# Table of films that contain oxygen with computed ionisation energy and minimum direct gap

The table below lists ionisation energy and minimum direct gap for 8 films that contain oxygen, all calculated with vdW-DF-cx in VASP. The geometries come from an earlier relaxation with PBEsol.

```json
[
  {"crystal": "SiO2(100)", "crystal structure": "rutile", "film": "8.4 Å", "ionisation energy (eV)": 8.805, "minimum direct gap (eV)": 4.779},
  {"crystal": "HfTiO4(100)", "crystal structure": "Pmn2_1", "film": "5.8 Å", "ionisation energy (eV)": 7.679, "minimum direct gap (eV)": 4.121},
  {"crystal": "TiO2(10-11)", "crystal structure": "P3_221", "film": "7.8 Å", "ionisation energy (eV)": 7.957, "minimum direct gap (eV)": 3.547},
  {"crystal": "SiGeO4(010)", "crystal structure": "P2_1/c", "film": "4.3 Å", "ionisation energy (eV)": 8.780, "minimum direct gap (eV)": 3.229},
  {"crystal": "ZrTiO4(010)", "crystal structure": "P2/c", "film": "11.0 Å", "ionisation energy (eV)": 5.872, "minimum direct gap (eV)": 2.751},
  {"crystal": "ZrO2(100)", "crystal structure": "P4_2/nmc", "film": "5.4 Å", "ionisation energy (eV)": 4.832, "minimum direct gap (eV)": 2.509},
  {"crystal": "TiGeO4(010)", "crystal structure": "Cmmm", "film": "16.1 Å", "ionisation energy (eV)": 7.729, "minimum direct gap (eV)": 1.063},
  {"crystal": "Cu2O(111)", "crystal structure": "Pn-3m", "film": "4.9 Å", "ionisation energy (eV)": 5.302, "minimum direct gap (eV)": 0.832}
]
```

There is a clear tendency in the table for a larger minimum direct gap to come with a higher ionisation energy. Look at HfTiO4(100) and SiGeO4(010) to see that the rule is not strict: HfTiO4(100) has a larger minimum direct gap (4.121 eV against 3.229 eV), but a lower ionisation energy (7.679 eV against 8.780 eV). A further counterexample: ZrTiO4(010) has a larger minimum direct gap than TiGeO4(010), 2.751 eV compared with 1.063 eV, and still its ionisation energy (5.872 eV) is lower than that of TiGeO4(010) (7.729 eV). Of all entries, SiO2(100) has the highest ionisation energy, at 8.805 eV, and ZrO2(100) the lowest, at 4.832 eV.